# Results for maximum atomic spin moment and work function of films that contain platinum

The table lists the maximum atomic spin moment and work function of 9 films that contain platinum, as calculated with WC in SIESTA 5.4.2. The crystal structures had been relaxed with PBEsol before these calculations were made.

| crystal | crystal structure | film | max. spin moment of an atom (μB) | work function (eV) |
|---|---|---|---|---|
| CrPtTe2(11-20) | P-3m1 | 6.2 Å | 3.7 | 4.6 |
| Fe2Ni3Pt(110) | P4/mmm | 3.6 Å | 3.1 | 4.6 |
| FePt(11-20) | R-3m | 8.1 Å | 3.2 | 4.6 |
| Fe2CoPt(001) | Cmcm | 6.1 Å | 3.2 | 4.7 |
| Fe3Pt(111) | Cu3Au type | 6.4 Å | 2.9 | 4.8 |
| Fe2PdPt(110) | Pmmm | 6.5 Å | 3.1 | 4.9 |
| Fe2NiPt(110) | Pmmm | 8.5 Å | 3.0 | 5.0 |
| NiPt(110) | P4/mmm | 9.5 Å | 0.8 | 5.3 |
| NiPt2(0001) | CdI2 type | 12.9 Å | 0.9 | 5.5 |

- Crystals with a larger maximum atomic spin moment tend to have a smaller work function.
- This tendency is not followed by Fe2CoPt(001) and Fe2Ni3Pt(110). Although Fe2CoPt(001) has the larger maximum atomic spin moment (3.2 μB, compared with 3.1 μB for Fe2Ni3Pt(110)), its work function of 4.7 eV is larger than the 4.6 eV of Fe2Ni3Pt(110).
- A mean maximum atomic spin moment of 3.1 μB is found for the 6 crystals that contain iron, compared with 1.8 μB for the rest.
- The largest maximum atomic spin moment in the table is found for CrPtTe2(11-20) (3.7 μB), the smallest for NiPt(110) (0.8 μB).